I calculated the band gap and mean nearest-neighbour distance of 6 crystals of space group P4/nmm that contain cadmium with PBEsol, using VASP 6.6.1, and the values are collected in the table below.

| crystal | band gap (eV) | mean nearest-neighbour distance (Å) |
|---|---|---|
| BaCdPF | 1.047 | 2.65 |
| BaCdBiF | 0.153 | 2.83 |
| BaGa2CdPd | 0.000 | 2.79 |
| LiAl2Cd2 | 0.000 | 2.77 |
| BaCdAsF | 0.891 | 2.70 |
| BaCdSbF | 0.225 | 2.78 |

The band gap goes down with each heavier member of the group: BaCdPF 1.047 eV, BaCdAsF 0.891 eV, BaCdSbF 0.225 eV, BaCdBiF 0.153 eV. I see a general trend: a larger band gap usually comes with a smaller mean nearest-neighbour distance. One case that goes against this is BaCdBiF and LiAl2Cd2: BaCdBiF has the larger band gap of the two (0.153 eV against 0.000 eV), yet its mean nearest-neighbour distance of 2.83 Å is larger than the 2.77 Å of LiAl2Cd2.

Band gaps calculated with PBEsol are usually smaller than measured ones.